Calculated formation energy, mean nearest-neighbour distance and density of crystals that contain nickel

For 8 crystals that contain nickel, the formation energy, mean nearest-neighbour distance and density were calculated with PBEsol, using VASP 6.6.1, and are given below.

| crystal | formation energy (eV/atom) | mean nearest-neighbour distance (Å) | density (g/cm³) |
|---|---|---|---|
| In4NiPd (P4/mmm) | -0.280 | 2.6813 | 8.5 |
| MnFeNi5Pd (P4/mmm) | -0.066 | 2.4678 | 9.3 |
| NiPd3Pt2Ge3 (Pm) | -0.490 | 2.4449 | 12.6 |
| Ni3PtSiPb (P3m1) | -0.180 | 2.4186 | 11.9 |
| NiSbS (P2_13) | -0.409 | 2.3984 | 7.0 |
| Ni3P (P6_3/mmc) | -0.324 | 2.3930 | 8.4 |
| Co6NiRuSi16 (Fm-3m) | -0.541 | 2.3077 | 5.2 |
| Ni2TeS (Cm) | -0.295 | 2.2098 | 6.7 |

The largest mean nearest-neighbour distance in the table, 2.6813 Å, was found for In4NiPd. The smallest, 2.2098 Å, was found for Ni2TeS. In most cases, a higher density went with a larger mean nearest-neighbour distance. The tendency did not hold for NiPd3Pt2Ge3 and In4NiPd. NiPd3Pt2Ge3 had a density of 12.6 g/cm³ and a mean nearest-neighbour distance of 2.4449 Å, while In4NiPd had 8.5 g/cm³ and 2.6813 Å, so the higher density came with the smaller mean nearest-neighbour distance.

Not all of the crystals here are known to be makeable. Calculations of this kind did not decide this, and some exist only on paper.